# Elastic constant C13, elastic constant C33 and elastic constant C11 across crystals of three elements

The table lists the elastic constant C13, elastic constant C33 and elastic constant C11 of 8 crystals of three elements, all calculated with PBE+D3(BJ) in VASP.

```
crystal	structure	C13 (GPa)	C33 (GPa)	C11 (GPa)
Mg2PCl	R3m	19	33.49	77
In2SeS	P6_3mc	13	37.15	68
Al2SeS	P6_3mc	10	37.84	102
ZrSnS4	P-3m1	11	38.21	133
Hf3Se2S4	P-3m1	9	45.08	133
Mo2Te3Se	P3m1	15	67.95	146
Re2SeS3	P3m1	34	74.34	105
MoTeS	P6_3mc	16	80.16	181
```

As the elastic constant C11 grows, the elastic constant C33 tends to grow with it, though not in every case. ZrSnS4 and Re2SeS3 go against this tendency. ZrSnS4 has the higher elastic constant C11 (133 GPa against 105 GPa), yet its elastic constant C33, 38.21 GPa, is lower than that of Re2SeS3, 74.34 GPa. No crystal in the table exceeds the elastic constant C11 of MoTeS, and none falls below that of In2SeS.